Below, 10 films with (100) faces that contain oxygen with their electron affinity, surface energy and band gap, each value calculated at the LDA level in Quantum ESPRESSO.

```
crystal         crystal structure    film  electron affinity (eV)  surface energy (J/m²)  band gap (eV)
TaNbO5(100)                Pmn2_1   7.6 Å                   4.395                   0.84          2.383
Sr2MgWO6(100)                I4/m  11.0 Å                   3.896                   1.60          1.871
Zr2TeSO2(100)                P2_1  11.6 Å                   4.566                   1.08          0.951
HfSnO4(100)                  Cmmm  13.4 Å                   6.291                   1.22          1.471
SnO2(100)                I4_1/amd   4.0 Å                   5.806                   1.09          1.841
ZrHfO4(100)                  Pmmn   3.5 Å                   2.715                   1.21          3.601
SrTiO3(100)                I4/mcm  10.9 Å                   4.065                   1.32          2.576
Sr2ZrTiO6(100)               I4/m   8.3 Å                   3.381                   1.33          3.024
ZrO2(100)                P4_2/nmc   5.3 Å                   2.415                   2.00          2.468
AlGaO3(100)                  C2/m  11.5 Å                   3.794                   0.92          3.265
```

Electron affinity and band gap run against each other here: a larger electron affinity mostly comes with a smaller band gap. AlGaO3(100) goes against this: its electron affinity is larger than that of ZrO2(100) (3.794 eV against 2.415 eV), yet its band gap is larger (3.265 eV against 2.468 eV).